Using SIESTA at the PBEsol+D3 level, the ionisation energy, electron affinity and band gap were worked out for 11 films that contain aluminium, as the table shows. All crystal structures had been relaxed beforehand using PBEsol.

| crystal | crystal structure | film | ionisation energy (eV) | electron affinity (eV) | band gap (eV) |
|---|---|---|---|---|---|
| Al2O3(11-20) | R-3c | 4.8 Å | 6.773 | 3.9 | 2.9 |
| AlInO3(11-20) | R3c | 7.7 Å | 6.619 | 4.8 | 1.8 |
| LiAlO2(001) | P4_12_12 | 7.8 Å | 6.376 | 2.6 | 3.8 |
| LiAlS2(11-20) | P3m1 | 9.4 Å | 5.837 | 3.6 | 2.2 |
| GaAlN2(11-20) | P3m1 | 9.4 Å | 5.820 | 3.4 | 2.4 |
| AlB2N3(100) | I-4m2 | 6.8 Å | 5.411 | 4.0 | 1.4 |
| Al4GaP5(11-20) | R3m | 5.8 Å | 5.399 | 5.1 | 0.3 |
| Al3Ga2Sb4As(11-20) | R3m | 4.3 Å | 4.992 | 3.6 | 1.4 |
| AlGaAg2As2I2(100) | C2 | 12.3 Å | 4.897 | 4.0 | 0.9 |
| AlGaInSb3(100) | Imm2 | 8.9 Å | 4.535 | 3.8 | 0.7 |
| NaLiAl2Se4(010) | C222_1 | 9.6 Å | 4.415 | 3.3 | 1.1 |

The largest band gap belonged to LiAlO2(001) (3.8 eV), the smallest to Al4GaP5(11-20) (0.3 eV). The band gap and the ionisation energy tended to go up together in this table. One exception was NaLiAl2Se4(010) compared with Al4GaP5(11-20). Its band gap was larger, at 1.1 eV versus 0.3 eV, but its ionisation energy, at 4.415 eV, was lower than the 5.399 eV of Al4GaP5(11-20). Averaged over the 3 crystals that contain oxygen, the band gap came to 2.8 eV. For the others it was 1.3 eV.